# Calculated change in volume per atom and distance to the site's neighbours of point defects in crystals that contain tin

The table below lists the change in volume per atom and distance to the site's neighbours of 19 point defects in crystals that contain tin, as calculated with r2SCAN in VASP.

\begin{tabular}{lrrrr}
\hline
crystal & crystal structure & defect & change in volume (\%) & mean distance to neighbours (Å) \\
\hline
Mg4Si2GeSnN8 & P1 & Ga-doped, cell of 32 atoms & 1.8 & 1.932 \\
HfSnO4 & Cmmm & Ga-doped, cell of 24 atoms & -1.7 & 2.017 \\
Si2GeSnO8 & Cmm2 & 12.5\% H & 4.8 & 2.038 \\
Si4SnC5 & P3m1 & 8.33\% Ga & 1.0 & 2.042 \\
SnO2 & P4\_2/mnm & Zn-doped, cell of 24 atoms & -0.8 & 2.047 \\
Si2Sn & Cm & 6.25\% P & -0.3 & 2.456 \\
ZnSnAs2 & I-42d & 12.5\% S & 0.4 & 2.549 \\
NbSnS2 & P6\_3/mmc & Mn-doped, cell of 32 atoms & -2.0 & 2.609 \\
ZnSnSb2 & I-42d & Au-doped, cell of 32 atoms & 0.2 & 2.663 \\
SiSn & P-6m2 & 25\% Pb & 2.1 & 2.708 \\
SnSb2Te2Se2 & R-3m & Ga-doped, cell of 28 atoms & -1.2 & 2.710 \\
K2SnAs2 & Ibam & Bi-doped, cell of 30 atoms & 1.4 & 2.801 \\
LiMgPdSn & F-43m & 12.5\% In & 0.8 & 2.802 \\
Sn2Pb5Se3S4 & Imm2 & 25\% P & -1.8 & 2.904 \\
ThPtSn & half-Heusler & La-doped, cell of 24 atoms & 0.2 & 3.027 \\
Sn3PbTe4 & Cmmm & Sb-doped, cell of 32 atoms & -1.0 & 3.103 \\
Sn4PbSe5 & I4/mmm & 20\% Cl & 1.7 & 3.110 \\
Sn & I4/mmm & 12.5\% Pb & 2.4 & 3.335 \\
NaSn5 & P-42\_1m & Cd-doped, cell of 24 atoms & 0.4 & 3.612 \\
\hline
\end{tabular}

Sorting the table by change in volume per atom does not bring the distance to the site's neighbours into any recognisable order. The 5 crystals that contain silicon have a mean change in volume per atom of 1.9 %, while the remaining crystals average −0.1 %.